## Crystals of space group P3m1 that contain carbon: density of states near the Fermi level and formation energy

The table below lists the density of states near the Fermi level and formation energy of 8 crystals of space group P3m1 that contain carbon. All values were calculated with rVV10 in Quantum ESPRESSO.

| crystal | DOS within 0.2 eV of the Fermi level (states/eV per atom) | formation energy (eV/atom) |
|---|---|---|
| TiC | 0.51 | 0.237 |
| TaC | 0.68 | 0.559 |
| Si3Ge2SnC2 | 0.19 | 0.211 |
| SnC | 0.24 | 1.193 |
| SiC | 0.17 | 0.528 |
| Si3Ge2PbC2 | 0.17 | 0.235 |
| TiWC | 0.31 | -0.442 |
| SiGe3C2 | 0.30 | 0.350 |

For this set of crystals, there is no clear link between the density of states near the Fermi level and the formation energy. Of all the crystals in the table, SnC has the highest formation energy, 1.193 eV/atom, and TiWC has the lowest, -0.442 eV/atom.